CP2K 2026.2 calculations with PBE+D4 give the mean nearest-neighbour distance and Fermi velocity of the 10 crystals that contain selenium listed here. The column of mean atomic mass follows directly from each formula.

```
crystal             mean nearest-neighbour distance (Å)  mean Fermi velocity (×10⁵ m/s)  mean atomic mass (u)
AuSe (C2/m)                                       2.502                           5.310                 138.0
AuSe (wurtzite)                                   2.501                           4.877                 138.0
AuSe (NiAs type)                                  2.765                           5.436                 138.0
AuSe (rock salt)                                  2.716                          10.925                 138.0
BiSe3 (R3m)                                       2.935                           6.103                 111.5
InCdTeSe (P4/mmm)                                 2.950                          11.186                 108.5
TeSe (P4/mmm)                                     2.993                          14.751                 103.3
AgSe (zinc blende)                                2.554                           5.015                  93.4
GaSe (NiAs type)                                  2.745                           8.725                  74.3
CaCuSeO (Pmmm)                                    2.295                           5.631                  49.6
```

Where the Fermi velocity is higher, the mean nearest-neighbour distance is usually larger too. One departure: CaCuSeO exceeds AgSe in Fermi velocity (5.631 ×10⁵ m/s against 5.015 ×10⁵ m/s), while its mean nearest-neighbour distance of 2.295 Å is smaller than the 2.554 Å of AgSe. Among these crystals, TeSe shows the highest Fermi velocity and AuSe (wurtzite) the lowest, with 14.751 ×10⁵ m/s and 4.877 ×10⁵ m/s.